# Crystals that contain tungsten and their calculated longitudinal speed of sound and transverse speed of sound

Below, longitudinal speed of sound and transverse speed of sound for 13 crystals that contain tungsten. All of it was calculated in UPET at the PET-OMat-S level.

```
crystal            longitudinal speed of sound (km/s)  transverse speed of sound (km/s)
TaV4WC6 (P-6)                                    7.72                               4.3
AlWN2 (P-3m1)                                    7.37                               4.3
Nb5W3C8 (I4/mmm)                                 7.08                               3.9
NbCo6W (P4/mmm)                                  5.92                               3.3
Co2RhW (P4/mmm)                                  5.71                               3.2
TiRu2W (P4/mmm)                                  5.68                               3.0
CrWO6 (P2_1)                                     5.40                               3.2
Nb5Cr4W (P4/mmm)                                 5.31                               2.1
SrNiWPbO6 (F-43m)                                5.25                               2.8
TiIrWMo (F-43m)                                  5.20                               2.7
Ru2W (P-3m1)                                     5.05                               2.2
TiTaAlW (P4mm)                                   4.99                               2.7
HfWSi (P3m1)                                     4.25                               2.0
```

On the whole, the crystals with a higher transverse speed of sound are also the ones with a higher longitudinal speed of sound. TiTaAlW breaks this: its transverse speed of sound is higher than that of Nb5Cr4W, 2.7 km/s against 2.1 km/s, yet its longitudinal speed of sound is lower, 4.99 km/s against 5.31 km/s. TaV4WC6 has the highest longitudinal speed of sound in the table, 7.72 km/s, while HfWSi has the lowest, 4.25 km/s.